# A table of work function and density of states near the Fermi level for films with (010) faces that contain phosphorus

The values in the table below are the work function and density of states near the Fermi level of 6 films with (010) faces that contain phosphorus, calculated with LDA using VASP 6.6.1. I should add that the structures used here had already been relaxed with PBE.

```
crystal        crystal structure    film  work function (eV)  DOS within 0.2 eV of the Fermi level (states/eV per atom)
Cs2ZrAsP(010)               Immm  10.7 Å                3.11                                                       0.89
Zr2CoP(010)               P2_1/m   5.5 Å                3.72                                                       1.04
Nb2AsP(010)                 Imm2   5.2 Å                4.66                                                       0.96
Ta2AsP(010)                 Imm2   5.1 Å                4.76                                                       0.81
WP2(010)                  Cmc2_1  11.2 Å                5.12                                                       0.40
B3PN2(010)                    Cm   8.0 Å                5.99                                                       0.08
```

The largest work function belongs to B3PN2(010) and the smallest work function belongs to Cs2ZrAsP(010), with values of 5.99 eV and 3.11 eV. The density of states near the Fermi level and the work function broadly run against each other here, so that a higher density of states near the Fermi level usually comes with a smaller work function. Zr2CoP(010) and Cs2ZrAsP(010) go against the trend. With a density of states near the Fermi level of 1.04 states/eV per atom, Zr2CoP(010) lies above Cs2ZrAsP(010) at 0.89 states/eV per atom, while its work function is larger, at 3.72 eV against 3.11 eV.